**Calculated maximum zone-centre phonon frequency without LO shift, lattice parameter c, band gap and minimum optical phonon frequency of crystals of the CdI2 type that contain oxygen**

I calculated the maximum zone-centre phonon frequency without LO shift, lattice parameter c, band gap and minimum optical phonon frequency of 8 crystals of the CdI2 type that contain oxygen with r2SCAN+D3(BJ), using VASP, and collect the results in the table below.

| crystal | max. phonon at Γ, no LO shift (cm⁻¹) | c (Å) | band gap (eV) | min. optical phonon at Γ (cm⁻¹) |
|---|---|---|---|---|
| SnO2 | 518.65 | 4.506 | 2.52 | 422 |
| PtO2 | 574.55 | 4.063 | 1.59 | 521 |
| HfO2 | 575.81 | 4.590 | 5.06 | 294 |
| PdO2 | 590.38 | 4.164 | 1.12 | 513 |
| TaO2 | 593.04 | 4.684 | 0.00 | 317 |
| GeO2 | 622.82 | 4.567 | 3.90 | 435 |
| NiO2 | 679.31 | 4.351 | 1.20 | 531 |
| SiO2 | 855.04 | 4.512 | 7.20 | 570 |

I see no systematic connection between the lattice parameter c and the band gap in these data. In this set, the band gap is largest for SiO2 and smallest for TaO2, at 7.20 eV and 0.00 eV respectively.